Volume per atom, band gap, formation energy and density of crystals that contain sulfur

Here are 9 crystals that contain sulfur, each with its volume per atom, band gap, formation energy and density as calculated with r2SCAN in the unnamed plane-wave code.

```
crystal,structure,volume per atom (Å³),band gap (eV),formation energy (eV/atom),density (g/cm³)
Ti2CS,P6_3/mmc,12.46,0.00,-1.4738,4.7
InAgS2,Pna2_1,24.65,0.97,-0.5945,4.8
Sc4S3O3,P2/m,15.74,0.44,-2.6815,3.4
KBiS2,R-3m,27.28,1.78,-0.9503,4.8
NaBiS2,P-6m2,29.80,1.84,-0.5274,4.1
Tl2SeS,Ima2,28.12,0.60,-0.3558,7.7
La2NiSiS6,P4/mmm,19.25,0.00,-1.3170,4.8
Nb6PbS16,Amm2,23.07,0.00,-0.8064,4.0
Y2Ni3S2,R-3m,16.88,0.00,-0.9110,5.9
```

Crystals with a larger band gap tend to have a larger volume per atom as well. Sc4S3O3 and Nb6PbS16 run the other way. The band gap of Sc4S3O3, at 0.44 eV, is larger than the 0.00 eV of Nb6PbS16, yet the volume per atom of Sc4S3O3 is smaller, at 15.74 Å³ against 23.07 Å³.